**Chlorine-doped crystals: density of states near the Fermi level, change in volume per atom, distance to the site's neighbours and substitution energy**

The table below has 13 chlorine-doped crystals in it. The columns are density of states near the Fermi level, change in volume per atom, distance to the site's neighbours and substitution energy. None of it is measured. It all comes from PBEsol runs in the unnamed plane-wave code.

| crystal | crystal structure | defect | DOS within 0.4 eV of the Fermi level (states/eV per atom) | change in volume (%) | mean distance to neighbours (Å) | substitution energy (eV) |
|---|---|---|---|---|---|---|
| SrCaIr3O8 | R3m | Cl-doped, cell of 26 atoms | 0.444 | 5.538 | 2.3504 | 1.96 |
| K2TiWO6 | Amm2 | Cl-doped, cell of 30 atoms | 0.037 | 5.045 | 2.5295 | 1.91 |
| AlMoB | Cmcm | Cl-doped, cell of 30 atoms | 0.272 | 4.997 | 2.1653 | 6.19 |
| CaCuO2 | P4/mmm | Cl-doped, cell of 32 atoms | 0.165 | 4.225 | 2.1055 | 1.96 |
| Zr2CN | P4/mmm | Cl-doped, cell of 32 atoms | 0.294 | 2.529 | 2.5067 | 1.29 |
| NbAsP | C2/m | Cl-doped, cell of 36 atoms | 0.232 | 0.900 | 2.5343 | 0.67 |
| In2FeS4 | spinel | Cl-doped, cell of 28 atoms | 0.401 | 0.691 | 2.3294 | -0.44 |
| Ag4TeSe5 | I4/m | Cl-doped, cell of 30 atoms | 0.416 | 0.493 | 2.8152 | -0.64 |
| NbS | NiAs type | Cl-doped, cell of 36 atoms | 0.622 | 0.323 | 2.6019 | 1.86 |
| Ni3Se4 | C2/m | Cl-doped, cell of 28 atoms | 0.618 | 0.276 | 2.4548 | 0.06 |
| In3SbTe2 | Immm | Cl-doped, cell of 30 atoms | 0.332 | 0.022 | 3.1206 | -0.63 |
| PdTe | NiAs type | Cl-doped, cell of 32 atoms | 0.524 | -0.638 | 2.8416 | 0.31 |
| Hf5Te4 | I4/m | Cl-doped, cell of 27 atoms | 0.526 | -1.429 | 2.7683 | 0.51 |

Which crystal has the largest change in volume per atom? That's Cl-doped SrCaIr3O8, at 5.538 %. The smallest belongs to Cl-doped Hf5Te4, at -1.429 %. Put the change in volume per atom next to the substitution energy. Mostly, when one goes up, so does the other. But look at Cl-doped Ag4TeSe5 and Cl-doped Hf5Te4. Cl-doped Ag4TeSe5 has the larger change in volume per atom, 0.493 % against -1.429 %. Yet its substitution energy is lower: -0.64 eV against 0.51 eV. Average the change in volume per atom over the 3 crystals that contain oxygen. You get 4.936 %. Over the rest, 0.816 %. We treat neutral defects only. Atoms are exchanged with the pure elements when we compute the energies.